**Computed substitution energy and gap between filled and empty levels for a set of point defects in crystals that contain silicon**

Calculations with PBE, carried out in ABINIT 10.8.3, gave the substitution energy and gap between filled and empty levels of 10 point defects in crystals that contain silicon shown in the table.

```
crystal   crystal structure                                                              defect  substitution energy (eV)  gap between filled and empty levels (eV)
SiC7                  P-42m  H-doped, +0.8% biaxial strain in the (001) plane, cell of 32 atoms                      0.61                                     0.000
Si4Ge3Sn                R3m                                          Bi-doped, cell of 32 atoms                      0.95                                     0.000
Si6GeSn               P-42m                                           P-doped, cell of 32 atoms                      0.37                                     0.000
Si5SnC6                P3m1                                           P-doped, cell of 36 atoms                      1.88                                     0.000
Ge2SiN4              P2_1/m                                           O-doped, cell of 28 atoms                     -0.24                                     0.000
MoSi2                P6_222                                           W-doped, cell of 27 atoms                      0.58                                     0.017
Si3Ge3N8                P-6                                           C-doped, cell of 28 atoms                      3.29                                     0.617
Si2N2O               Cmc2_1                                           S-doped, cell of 30 atoms                      4.81                                     1.055
Zr3Si3N8                 R3                                          Ge-doped, cell of 28 atoms                      1.79                                     1.863
Si3GeO8                P2/m                                          Hf-doped, cell of 48 atoms                     -3.98                                     3.474
```

For the 3 crystals that contain tin, the gap between filled and empty levels averaged 0.000 eV. The other crystals averaged 1.004 eV. A comparison of the gap between filled and empty levels with the substitution energy revealed no systematic connection for these crystals.